The volume per atom, lattice parameter c and density of 13 crystals with the hcp structure in this table come from PET-OMAD-S calculations in UPET.

```
crystal  volume per atom (Å³)  c (Å)  density (g/cm³)
Mn                       10.3  3.939            8.850
Al                       16.3  4.713            2.751
Pt                       15.1  4.722           21.448
Mo                       15.6  4.836           10.210
W                        16.1  4.907           18.974
Li                       20.3  4.970            0.569
Nb                       18.1  5.182            8.546
In                       25.7  5.471            7.421
Y                        31.3  5.582            4.713
Tl                       28.5  5.591           11.905
Bi                       30.0  5.698           11.550
K                        71.0  7.591            0.915
Rb                       86.5  8.074            1.641
```

Rb has the largest lattice parameter c in the table, 8.074 Å, and Mn the smallest, 3.939 Å. The volume per atom and the lattice parameter c tend to rise together: a larger volume per atom mostly comes with a larger lattice parameter c. Compare Al and Mo: the volume per atom is larger for Al (16.3 Å³, against 15.6 Å³), but the lattice parameter c is smaller (4.713 Å, against 4.836 Å).